Table of net spin moments per atom for crystals that contain sulfur

The following data cover 10 crystals that contain sulfur. Their net spin moments per atom were calculated with rSCAN, using VASP 6.6.1. The structures used had previously been relaxed with PBE+D3(BJ). The mean atomic mass is not a calculated result but follows from the formula.

| crystal | structure | net moment per atom (μB) | mean atomic mass (u) |
|---|---|---|---|
| VSBrCl | Imm2 | 0.250 | 50 |
| VReSeS3 | P3m1 | 0.226 | 69 |
| ReWSe3S | P3m1 | 0.157 | 107 |
| HfV4Se5S5 | P3m1 | 0.277 | 62 |
| V2Se2S | P-3m1 | 0.800 | 58 |
| VPtS4 | P2/m | 0.188 | 62 |
| TaReSe3S | P3m1 | 0.079 | 106 |
| ReMoSeS3 | P3m1 | 0.127 | 76 |
| VMo3Se4S4 | P3m1 | 0.077 | 65 |
| ReWSeS3 | P3m1 | 0.127 | 91 |

Where the mean atomic mass is higher, the net spin moment per atom is generally smaller. Compare ReWSe3S with VMo3Se4S4: the mean atomic mass is 107 u for ReWSe3S and 65 u for VMo3Se4S4, so higher for ReWSe3S, whereas the net spin moment per atom of ReWSe3S, 0.157 μB, is larger than that of VMo3Se4S4, 0.077 μB. The mean net spin moment per atom is 0.303 μB for the 6 crystals that contain vanadium and 0.122 μB for the remainder.

These results say nothing about whether each crystal can be synthesised, and some of the structures exist only in theory.